The table below gives the minimum optical phonon frequency, formation energy and volume per atom of 12 crystals of space group Cmmm, calculated with MACE-MPA-0 in MACE 0.3.16.

| crystal | min. optical phonon at Γ (cm⁻¹) | formation energy (eV/atom) | volume per atom (Å³) |
|---|---|---|---|
| ZrV3N4 | -146.9 | -1.1423 | 9.515 |
| HfSi2SnO8 | 104.2 | -2.6386 | 10.170 |
| HfTa3O8 | -172.8 | -2.8101 | 10.550 |
| Fe2CoNi9 | 115.4 | -0.0540 | 11.101 |
| MnFeNi6 | 142.1 | -0.1125 | 11.297 |
| NbOsO4 | 63.4 | -1.7937 | 11.640 |
| Fe2Ni5Pt | 117.6 | -0.1224 | 11.860 |
| NiCu7 | 109.5 | 0.0025 | 11.862 |
| ScNbO4 | -143.6 | -3.1367 | 12.304 |
| Hf2TaN | 55.5 | -0.7146 | 16.205 |
| Hf3TiGe4 | 67.5 | -0.5451 | 19.139 |
| Zr2InCoAu | 58.6 | -0.4928 | 19.191 |

The minimum optical phonon frequency ranges from -172.8 cm⁻¹ for HfTa3O8 up to 142.1 cm⁻¹ for MnFeNi6. Crystals with a higher formation energy tend, on the whole, to have a higher minimum optical phonon frequency as well.

One departure from the trend involves Hf2TaN and HfSi2SnO8. The formation energy is -0.7146 eV/atom for Hf2TaN and -2.6386 eV/atom for HfSi2SnO8, whereas the minimum optical phonon frequency is 55.5 cm⁻¹ and 104.2 cm⁻¹ respectively, so the minimum optical phonon frequency of Hf2TaN is lower despite its higher formation energy. Averaged over the 4 crystals that contain nickel, the minimum optical phonon frequency is 121.2 cm⁻¹. For the remaining crystals the average is -14.3 cm⁻¹. A negative value in the table below should be read as an imaginary frequency, and it shows that the structure is not stable as it stands.